Table of Young's modulus and product of resistivity and mean free path: crystals that contain molybdenum

For each of 9 crystals that contain molybdenum, the table lists the Young's modulus and product of resistivity and mean free path. These are computed values, obtained with PBEsol as implemented in the unnamed code.

```
crystal   structure  Young's modulus (GPa)  resistivity × mean free path (×10⁻¹⁶ Ω m²)
MoC         WC type                 632.54                                        16.1
Pd3Mo        I4/mmm                 275.06                                         9.7
Ta2NbMo3     P4/mmm                 241.85                                         6.9
WMoN2          P3m1                 215.12                                         9.1
NbMoN2         Pmm2                 523.92                                        10.6
AlRu2Mo      P4/mmm                 276.55                                        10.3
AlCuWMo       F-43m                 126.14                                         9.2
NbMoGe4      P4/mmm                 314.51                                        21.3
TaMoSi         Fmmm                 296.91                                        10.4
```

If one sorts the crystals by product of resistivity and mean free path, the Young's modulus mostly increases along with it: a larger product of resistivity and mean free path tends to come with a higher Young's modulus. One exception is AlCuWMo. Its product of resistivity and mean free path is larger than that of Ta2NbMo3 (9.2 ×10⁻¹⁶ Ω m² against 6.9 ×10⁻¹⁶ Ω m²), and still its Young's modulus, at 126.14 GPa, is lower than that of Ta2NbMo3, at 241.85 GPa. No crystal in the table exceeds the Young's modulus of MoC, which is 632.54 GPa, and none falls below that of AlCuWMo, which is 126.14 GPa. Two crystals of nearly equal product of resistivity and mean free path, NbMoN2 at 10.6 ×10⁻¹⁶ Ω m² and TaMoSi at 10.4 ×10⁻¹⁶ Ω m², have a clearly different Young's modulus, namely 523.92 GPa and 296.91 GPa.